Computed formation energy, minimum direct gap and mean nearest-neighbour distance across crystals of space group C2/m

Below are the formation energy, minimum direct gap and mean nearest-neighbour distance for 9 crystals of space group C2/m, calculated with r2SCAN as implemented in VASP.

```
crystal      formation energy (eV/atom)  minimum direct gap (eV)  mean nearest-neighbour distance (Å)
Ge6TeSe5                          -0.11                     0.18                                2.663
Ge3SnTe2Se2                       -0.12                     0.23                                2.842
CdSn5Se6                          -0.44                     0.29                                2.905
LiAsSe2                           -0.63                     0.49                                2.483
Cs2PbSe3                          -0.95                     1.35                                2.942
Cs2GeSe3                          -1.07                     2.14                                2.766
Cs2SnSe3                          -1.11                     2.24                                2.885
YAl2GaN4                          -1.14                     2.44                                2.051
NbGaO4                            -2.61                     4.30                                1.885
```

In this set, the order by formation energy is the order by minimum direct gap turned upside down, entry for entry. For Cs2GeSe3 2.14 eV, Cs2SnSe3 2.24 eV, Cs2PbSe3 1.35 eV there is no steady trend in the minimum direct gap as the group is descended.